### Calculated lattice parameter a and formation energy for crystals of space group P-4m2

The table below lists 9 crystals of space group P-4m2. For each crystal it gives the lattice parameter a and formation energy. All values were calculated with r2SCAN+rVV10 in VASP.

| crystal | a (Å) | formation energy (eV/atom) |
|---|---|---|
| Zr3HfSe8 | 4.61 | -1.27 |
| GaBP2 | 3.48 | -0.27 |
| HgPbTe2 | 4.76 | -0.13 |
| LiAlBr4 | 4.31 | -1.30 |
| Zr3HfS8 | 4.39 | -1.64 |
| AlBP2 | 3.48 | -0.34 |
| CdCl2 | 4.10 | -1.28 |
| Hf3TiO8 | 3.51 | -3.75 |
| Al2PN | 3.47 | -0.91 |

We looked for a connection between the lattice parameter a and the formation energy. In this table, none is clearly visible. Compare GaBP2 and Hf3TiO8. Their lattice parameter a is almost the same, 3.48 Å and 3.51 Å. Their formation energy is clearly different, -0.27 eV/atom and -3.75 eV/atom. Now split the table into two groups. 3 crystals contain hafnium. Their mean formation energy is -2.22 eV/atom. The remaining crystals have a mean formation energy of -0.71 eV/atom. The formation energy is highest for HgPbTe2. Its value is -0.13 eV/atom. The formation energy is lowest for Hf3TiO8. Its value is -3.75 eV/atom.